On the elastic constant C12, Young's modulus, minimum optical phonon frequency and mean nearest-neighbour distance of crystals of space group P-4m2 that contain carbon

The elastic constant C12, Young's modulus, minimum optical phonon frequency and mean nearest-neighbour distance of 6 crystals of space group P-4m2 that contain carbon were calculated with SevenNet-l3i5 by means of SevenNet 0.13.0. The values are reported in the table below.

| crystal | C12 (GPa) | Young's modulus (GPa) | min. optical phonon at Γ (cm⁻¹) | mean nearest-neighbour distance (Å) |
|---|---|---|---|---|
| TaSiC2 | 116 | 126 | 195.82 | 1.969 |
| NbSiC2 | 109 | 117 | 206.27 | 1.964 |
| Zr3Ti3In2C2 | 76 | 150 | 89.62 | 2.364 |
| GeSn2C | 65 | 41 | 72.96 | 2.373 |
| GeSnC14 | 58 | 426 | 160.27 | 1.670 |
| GePb2C | 36 | 37 | 55.23 | 2.500 |

The highest elastic constant C12 in the table is found for TaSiC2 (116 GPa), and the lowest elastic constant C12 for GePb2C (36 GPa). A tendency is seen for the elastic constant C12 to increase with the minimum optical phonon frequency: crystals with a higher minimum optical phonon frequency mostly show a higher elastic constant C12. Comparison of NbSiC2 with TaSiC2 shows a departure from this pattern. The minimum optical phonon frequency of NbSiC2 is higher (206.27 cm⁻¹ compared with 195.82 cm⁻¹), whereas its elastic constant C12 is lower (109 GPa compared with 116 GPa). The 3 crystals that contain germanium have a mean elastic constant C12 of 53 GPa, while the mean for the remaining crystals is 100 GPa.